**Data brief: densities of states near the Fermi level of crystals of space group P-6m2**

Below are densities of states near the Fermi level of 9 crystals of space group P-6m2. None of the values is measured. They were computed in CP2K 2026.2 with PBE. All crystal structures come from an earlier relaxation with rev-vdW-DF2. Mean atomic mass comes from the chemical formula, not from the calculations.

```
crystal	DOS within 0.2 eV of the Fermi level (states/eV per atom)	mean atomic mass (u)
NbReTe4	0.8	131.59
NbPF	0.4	47.63
MoSbBr	1.1	99.20
ZrTaTe2Se2	0.8	114.22
CrWP2Cl2	0.8	61.45
VMoTe4	0.2	109.55
TiNbSe4	0.7	76.11
MoAsBr	0.9	83.59
ZrMoTe4	0.3	116.26
```

For density of states near the Fermi level, MoSbBr leads with 1.1 states/eV per atom. VMoTe4 comes last with 0.2 states/eV per atom. No clear trend links the mean atomic mass to the density of states near the Fermi level here.

Mean density of states near the Fermi level: 0.5 states/eV per atom for the 4 crystals that contain tellurium, 0.8 states/eV per atom for all others. Compare ZrTaTe2Se2 and ZrMoTe4. Their mean atomic masses are 114.22 u and 116.26 u, nearly equal. Their densities of states near the Fermi level are 0.8 states/eV per atom and 0.3 states/eV per atom, clearly apart.